The following data cover 8 films that contain tin. For each crystal they give the ionisation energy and minimum direct gap, calculated with HSE06@PBE in GPAW. The geometries used here come from an earlier relaxation with LDA.

\begin{tabular}{lrrrr}
\hline
crystal & crystal structure & film & ionisation energy (eV) & minimum direct gap (eV) \\
\hline
MgSnO3(0001) & R-3 & 18.6 Å & 7.28 & 4.8 \\
HfSnO4(100) & Cmmm & 6.7 Å & 8.90 & 3.6 \\
Si2Ge3Sn(010) & Imm2 & 12.0 Å, H-capped & 4.46 & 1.2 \\
SrCd2Sn3O9(0001) & – & 15 Å, Sr at the surface & 4.36 & 3.2 \\
NaSnP(11-20) & P6\_3mc & 5.8 Å & 4.56 & 1.6 \\
SnSiO4(100) & P-42\_1m & 6.7 Å & 9.01 & 3.8 \\
HfSnS3(010) & Pnma & 3.7 Å & 6.64 & 3.0 \\
GeSnS2(010) & Cm & 5.8 Å & 4.30 & 0.8 \\
\hline
\end{tabular}

Of the crystals listed, SnSiO4(100) has the highest ionisation energy, at 9.01 eV. The lowest ionisation energy belongs to GeSnS2(010), at 4.30 eV. In most cases, a larger minimum direct gap goes with a higher ionisation energy. The trend does not hold for SrCd2Sn3O9(0001) relative to NaSnP(11-20). The minimum direct gap is larger for SrCd2Sn3O9(0001) (3.2 eV) than for NaSnP(11-20) (1.6 eV). The ionisation energy of SrCd2Sn3O9(0001) (4.36 eV) is nonetheless lower than that of NaSnP(11-20) (4.56 eV). The 4 crystals that contain oxygen have a mean ionisation energy of 7.39 eV. The remaining crystals average 4.99 eV.